### Density of states near the Fermi level and lattice parameter a of crystals with the Heusler structure: calculated values

In the table, calculated values of the density of states near the Fermi level and lattice parameter a are given for 12 crystals with the Heusler structure. The calculations were performed with GPAW 26.7.0 at the LDA level. Unlike the other quantities, the mean atomic mass follows from the composition alone and was not obtained from the calculations.

```
crystal  DOS within 0.2 eV of the Fermi level (states/eV per atom)  a (Å)  mean atomic mass (u)
Ga2IrRu                                                      0.335   5.96                   108
MgCo2Si                                                      0.513   5.59                    43
VGaNi2                                                       0.892   5.67                    60
MgScAu2                                                      0.491   6.54                   116
TiZnPt2                                                      0.681   6.12                   126
Li2AgBi                                                      0.303   6.51                    83
HfRu2Sn                                                      0.116   6.32                   125
LuRu2Sn                                                      1.136   6.40                   124
MgNi2Sb                                                      0.390   6.02                    66
TiGaFe2                                                      0.961   5.70                    57
TiGaCu2                                                      0.396   5.88                    61
LiIn2Pt                                                      0.243   6.44                   108
```

A larger lattice parameter a is, in most cases, accompanied by a higher mean atomic mass. Not every pair fits. For Li2AgBi the lattice parameter a is 6.51 Å and the mean atomic mass is 83 u. For TiZnPt2 they are 6.12 Å and 126 u. The mean atomic mass of Li2AgBi is lower, although its lattice parameter a is larger.

A further exception is observed for MgScAu2 and HfRu2Sn: the lattice parameter a of MgScAu2 is larger (6.54 Å against 6.32 Å), but its mean atomic mass is lower than that of HfRu2Sn (116 u against 125 u). The extremes of the lattice parameter a are given by MgScAu2 with 6.54 Å at the upper end and by MgCo2Si with 5.59 Å at the lower end. A mean lattice parameter a of 5.80 Å is obtained for the 4 crystals that contain gallium, compared with 6.24 Å for the rest.